## Results for crystals that contain nitrogen: band gap and effective hole mass

Calculated values of band gap and effective hole mass follow for 10 crystals that contain nitrogen. Method: revPBE. Program: Quantum ESPRESSO 7.5. The structures used here were relaxed in advance at the PBEsol level. The mean atomic mass comes from the formula, not from the calculations.

```
crystal,structure,band gap (eV),mean atomic mass (u),hole mass (mₑ)
LiPN2,I-42d,3.924,16,1.26
Al2GaB2N5,R3m,2.762,22,0.69
ScN,P6_3/mmc,0.466,29,0.35
Si3Ge3N8,R-3m,1.849,30,0.66
TiGeN2O,Cc,2.664,33,1.97
YAl2GaN4,P-42m,1.965,34,1.59
Sc3Al3In2N8,Cm,1.700,35,0.63
SiGe5N8,R-3m,2.324,36,0.78
YGa5N6,Cm,1.740,43,1.41
Ga5InN6,Cm,1.363,46,0.42
```

A larger band gap tends to go with a larger effective hole mass, though not in every case. Al2GaB2N5 goes against this. Its band gap is larger than that of YAl2GaN4 (2.762 eV against 1.965 eV), yet its effective hole mass is smaller (0.69 mₑ against 1.59 mₑ). Of the crystals listed, TiGeN2O has the largest effective hole mass (1.97 mₑ). The smallest belongs to ScN (0.35 mₑ).